Crystals of three elements: band gaps

Here are 8 crystals of three elements with their band gaps. These values come from G0W0@PBE calculations run in VASP. Before these calculations, the structures had been relaxed with a different method, LDA. The mean atomic mass is listed for reference. It is fixed by the composition, not computed.

| crystal | band gap (eV) | mean atomic mass (u) |
|---|---|---|
| Sc3GaN4 (Cmmm) | 1.3 | 32.58 |
| CaBe2As2 (P-3m1) | 1.4 | 41.59 |
| BiPS4 (I-4) | 1.4 | 61.37 |
| GaCuO2 (P6_3/mmc) | 2.3 | 41.32 |
| BiClO (P4/nmm) | 3.6 | 86.81 |
| AlGa3O6 (R3) | 5.7 | 33.21 |
| NaLiO (P6_3/mmc) | 5.8 | 15.31 |
| K2ICl (R-3m) | 6.3 | 60.14 |

- The largest band gap in the table belongs to K2ICl (6.3 eV). The smallest belongs to Sc3GaN4 (1.3 eV).
- Sorting by mean atomic mass doesn't put the band gap values in any recognisable order for this table.
- The mean atomic mass hardly separates Sc3GaN4 (32.58 u) from AlGa3O6 (33.21 u), but the band gap does: 1.3 eV for the first and 5.7 eV for the second.